The table lists the band gaps of 8 crystals that contain tellurium, which we calculate with r2SCAN in VASP 6.6.1. Before these calculations, the crystal structures are relaxed with PBEsol. The mean atomic mass is fixed by the formula and needs no calculation.

```
crystal             band gap (eV)  mean atomic mass (u)
Li3TaTe2Se2 (Cmm2)           2.26                  76.9
MgZnTe2 (P3m1)               2.01                  86.2
In2Te5 (I4/m)                1.05                 123.9
Pb6Te3Se2S (C2/m)            0.78                 151.3
BaHg2Si2Te7 (Pc)             0.19                 124.0
Sr2TaAlTe6 (C2/m)            0.00                 114.9
NiSbTe2S2 (P-6m2)            0.00                  83.3
PdTeSe (P3m1)                0.00                 104.3
```

We find no clear connection between the mean atomic mass and the band gap of these crystals.